### Crystals that contain magnesium compared by band gap and effective hole mass

For 9 crystals that contain magnesium, the band gap and effective hole mass were calculated with LAK, using VASP. The results are collected in the table that follows. The atomic positions and cell shapes come from a prior relaxation at the PBEsol level. Mean atomic masses follow from the chemical formulas and are therefore not computed quantities.

<table>
<tr><th>crystal</th><th>band gap (eV)</th><th>hole mass (mₑ)</th><th>mean atomic mass (u)</th></tr>
<tr><td>MgSc2O4 (I4/mmm)</td><td>3.0</td><td>1.090</td><td>25.5</td></tr>
<tr><td>Mg3Cd2O5 (I4/mmm)</td><td>1.8</td><td>0.728</td><td>37.8</td></tr>
<tr><td>MgZn2S3 (Imm2)</td><td>3.6</td><td>0.542</td><td>41.9</td></tr>
<tr><td>MgZnCd4O6 (Cm)</td><td>0.9</td><td>0.531</td><td>52.9</td></tr>
<tr><td>MgHg2S3 (Pmn2_1)</td><td>0.9</td><td>0.480</td><td>86.9</td></tr>
<tr><td>Mg3CdTe4 (Cm)</td><td>2.6</td><td>0.436</td><td>87.0</td></tr>
<tr><td>MgZn2Se3 (Imm2)</td><td>2.8</td><td>0.409</td><td>65.3</td></tr>
<tr><td>MgZn4Se5 (R3m)</td><td>2.5</td><td>0.402</td><td>68.1</td></tr>
<tr><td>RbYMg4As4 (P2/m)</td><td>1.3</td><td>0.292</td><td>57.1</td></tr>
</table>

A larger effective hole mass usually goes along with a lower mean atomic mass, although the pattern is not strict. One departure from the rule concerns MgHg2S3 and RbYMg4As4. Although MgHg2S3 has the larger effective hole mass (0.480 mₑ, compared with 0.292 mₑ), its mean atomic mass of 86.9 u is higher than the 57.1 u of RbYMg4As4. A further departure from the trend concerns Mg3CdTe4 and MgZn4Se5. Although the effective hole mass of Mg3CdTe4 is larger, at 0.436 mₑ compared with 0.402 mₑ, its mean atomic mass is higher, with 87.0 u against 68.1 u for MgZn4Se5. For the 3 members of the table that contain oxygen, the mean effective hole mass comes to 0.783 mₑ. The other crystals reach a mean of 0.427 mₑ. Among these crystals, MgSc2O4 has the largest effective hole mass, at 1.090 mₑ, and RbYMg4As4 the smallest, at 0.292 mₑ.